# Computed density of states near the Fermi level and outward shift of the neighbours across point defects in crystals that contain copper

The table lists the density of states near the Fermi level and outward shift of the neighbours of 17 point defects in crystals that contain copper, calculated with PBEsol in the unnamed plane-wave code.

| crystal | crystal structure | defect | DOS within 0.4 eV of the Fermi level (states/eV per atom) | mean outward shift of neighbours (Å) |
|---|---|---|---|---|
| Y2InCu | P4/mmm | Cu vacancy, cell of 31 atoms | 0.88 | 0.03 |
| Fe2Co3Cu3 | P4mm | Fe-on-Cu antisite (next to 2 Co, 6 Cu and 4 Fe), cell of 32 atoms | 0.87 | -0.01 |
| SrCuO2 | Cmcm | O vacancy (6-fold site), cell of 31 atoms | 0.22 | -0.08 |
| InCu3O2 | R-3m | In vacancy, cell of 23 atoms | 0.17 | -0.11 |
| Cu2AuSn3 | C2/m | Cu vacancy (site 1 of 3), cell of 23 atoms | 0.36 | -0.06 |
| Al3CuRu2 | P4/mmm | Al-on-Cu antisite, cell of 24 atoms | 0.36 | 0.02 |
| Al4CuPt | R-3m | Pt-on-Al antisite (10-fold site), cell of 24 atoms | 0.36 | -0.03 |
| Al2Ni3Cu3 | P-4m2 | Cu vacancy (next to 4 Al, 2 Cu and 6 Ni), cell of 31 atoms | 0.39 | -0.03 |
| Zn2NiCu | Pmmm | Zn vacancy, cell of 31 atoms | 0.39 | -0.04 |
| CuPd2Sn | Pmmm | Cu vacancy (next to 8 Pd and 4 Sn), cell of 31 atoms | 0.44 | -0.01 |
| Al6Cu5Rh | Pmmm | Al-on-Cu antisite (next to 8 Al, 5 Cu and 1 Rh), cell of 24 atoms | 0.24 | 0.04 |
| ZnCuO2 | P3m1 | Zn-on-Cu antisite (site 3 of 3), cell of 48 atoms | 0.68 | 0.02 |
| NbCuPd6 | P4/mmm | Pd vacancy (next to 4 Nb and 8 Pd), cell of 31 atoms | 0.72 | -0.05 |
| ZnCu | R-3m | Zn-on-Cu antisite, cell of 32 atoms | 0.26 | 0.02 |
| Cu3AsS4 | P-43m | As-on-S antisite, cell of 32 atoms | 0.42 | 0.08 |
| Ni2Cu7 | P-31m | Ni vacancy, cell of 26 atoms | 0.55 | -0.01 |
| CaCuP | P6_3/mmc | P vacancy, cell of 23 atoms | 0.33 | 0.12 |

Of all entries, the P vacancy in CaCuP has the largest outward shift of the neighbours, 0.12 Å, and the In vacancy in InCu3O2 the smallest, -0.11 Å. In this table, density of states near the Fermi level and outward shift of the neighbours show no clear relation.